For 7 crystals that contain niobium, minimum direct gaps were computed with PBEsol, using Quantum ESPRESSO 7.5, and are collected below. Relaxation of the structures was done separately, with r2SCAN, ahead of these runs. The mean atomic mass follows from the formula alone and is not an output of the runs.

```
crystal,structure,minimum direct gap (eV),mean atomic mass (u)
La3NbO7,Cmcm,3.10,57
Ba2YNbO6,Fm-3m,3.01,55
TaNbO5,Cm,2.96,51
TaNbO5,Pm,2.42,51
YNbCd2O6,Cc,2.75,50
Nb2O5,Cm,2.65,38
NbVO5,Cm,1.97,32
```

Sorting by minimum direct gap roughly sorts by mean atomic mass as well, with a larger minimum direct gap usually meaning a higher mean atomic mass. An exception is YNbCd2O6 against TaNbO5 (Pm). Its minimum direct gap is larger (2.75 eV against 2.42 eV), yet its mean atomic mass is lower (50 u against 51 u). Range of minimum direct gap: from 1.97 eV for NbVO5 up to 3.10 eV for La3NbO7.